Crystals of space group Pmc2_1: formation energy, density and mean nearest-neighbour distance

This section reports the formation energy, density and mean nearest-neighbour distance of 10 crystals of space group Pmc2_1. The values were computed at the SevenNet-l3i5 level using SevenNet 0.13.0. Mean atomic masses are taken from the formula of each crystal.

```
crystal	formation energy (eV/atom)	mean atomic mass (u)	density (g/cm³)	mean nearest-neighbour distance (Å)
BaSrHf2O6	-3.377	67.79	7.79	2.21
InCuSnO4	-1.253	51.58	6.52	2.04
InAgSnO4	-1.228	57.91	6.96	2.12
InAuSnO4	-1.083	70.64	8.41	2.11
GaAlN2	-0.979	31.18	4.64	1.92
CoIrSi2	-0.612	76.83	9.82	2.33
Fe2SiP	-0.551	42.69	6.17	2.27
PdPtGe2	-0.479	111.69	11.02	2.51
NiPdGe2	-0.391	77.59	8.54	2.42
GaInN2	-0.202	53.14	6.40	2.02
```

The table shows a tendency for the density to grow as the mean atomic mass grows. The tendency does not hold for NiPdGe2 and CoIrSi2. Of the two, NiPdGe2 has the higher mean atomic mass, at 77.59 u compared with 76.83 u. Its density, however, is lower: 8.54 g/cm³ compared with 9.82 g/cm³. Density is the mean atomic mass divided by the volume per atom. The atoms of NiPdGe2 are heavier than those of CoIrSi2. They also take up more room, with 15.08 Å³ against 13.00 Å³. The gain in volume is larger than the gain in mass, so NiPdGe2 is the less dense of the two. The density ranges from 4.64 g/cm³ for GaAlN2 to 11.02 g/cm³ for PdPtGe2. The series InCuSnO4 6.52 g/cm³, InAgSnO4 6.96 g/cm³, InAuSnO4 8.41 g/cm³ shows the density increasing steadily as one element moves down its group.